**Elastic constant C33, mean nearest-neighbour distance and longitudinal speed of sound in crystals of space group I4/mmm**

Here are 7 crystals of space group I4/mmm, each with its elastic constant C33, mean nearest-neighbour distance and longitudinal speed of sound. None of these numbers is measured. They come from SevenNet-0 calculations that I ran in SevenNet.

| crystal | C33 (GPa) | mean nearest-neighbour distance (Å) | longitudinal speed of sound (km/s) |
|---|---|---|---|
| TiAu8 | 155.7 | 2.8815 | 3.04 |
| Cd4Ag5 | 88.3 | 2.9316 | 3.10 |
| K2CdH4 | 39.8 | 2.2021 | 3.68 |
| WGe2 | 303.3 | 2.6917 | 4.39 |
| NbW2 | 296.2 | 2.7453 | 4.51 |
| SrCaCo2O4 | 130.1 | 2.1291 | 5.43 |
| HfTi2N3 | 521.9 | 2.1265 | 7.34 |

As a rule of thumb, the mean nearest-neighbour distance and the longitudinal speed of sound pull in opposite directions here: where the mean nearest-neighbour distance is larger, the longitudinal speed of sound tends to be lower. The tendency does not hold for NbW2 compared with K2CdH4. Although the mean nearest-neighbour distance of NbW2 is larger (2.7453 Å against 2.2021 Å), its longitudinal speed of sound, 4.51 km/s, is higher than the 3.68 km/s of K2CdH4.